Here are 19 crystals of space group P3m1 with their elastic constant C44, elastic constant C12, Poisson's ratio and shear modulus. The values come from PBEsol calculations run in VASP.

| crystal | C44 (GPa) | C12 (GPa) | Poisson's ratio | shear modulus (GPa) |
|---|---|---|---|---|
| NaLi5As2 | 19 | 17.6 | 0.199 | 25 |
| Al2GaN3 | 98 | 120.0 | 0.258 | 114 |
| HfNbV2N4 | 152 | 179.6 | 0.258 | 184 |
| AlBN2 | 119 | 162.2 | 0.264 | 142 |
| Al2BSb3 | 29 | 35.6 | 0.270 | 33 |
| Al3As2P | 36 | 49.5 | 0.272 | 41 |
| Sc3Ga2InN6 | 97 | 139.3 | 0.276 | 112 |
| AlGa3P2N2 | 52 | 79.7 | 0.279 | 60 |
| MnFeNi | 116 | 198.5 | 0.282 | 142 |
| InBP2 | 40 | 52.8 | 0.290 | 43 |
| GaIn2N3 | 52 | 100.3 | 0.316 | 61 |
| Ti2TaW3 | 87 | 186.1 | 0.341 | 80 |
| AlInB2N4 | 84 | 187.6 | 0.344 | 75 |
| Mg4Se3S | 14 | 42.9 | 0.362 | 15 |
| Cd3TeSeS | 13 | 39.6 | 0.366 | 15 |
| MgHg2S3 | 14 | 49.5 | 0.373 | 16 |
| Hg6SeS5 | 13 | 51.2 | 0.377 | 16 |
| CuInS2 | 13 | 74.7 | 0.405 | 17 |
| CaMgTe2 | 3 | 25.2 | 0.428 | 5 |

HfNbV2N4 has the highest shear modulus in the table (184 GPa), and CaMgTe2 has the lowest shear modulus (5 GPa). Broadly, the crystals with a higher elastic constant C44 are the ones with a higher shear modulus, though there are exceptions. It doesn't hold for Mg4Se3S and CuInS2. With 14 GPa against 13 GPa, Mg4Se3S has the higher elastic constant C44 of the two, yet its shear modulus (15 GPa) is lower than that of CuInS2 (17 GPa).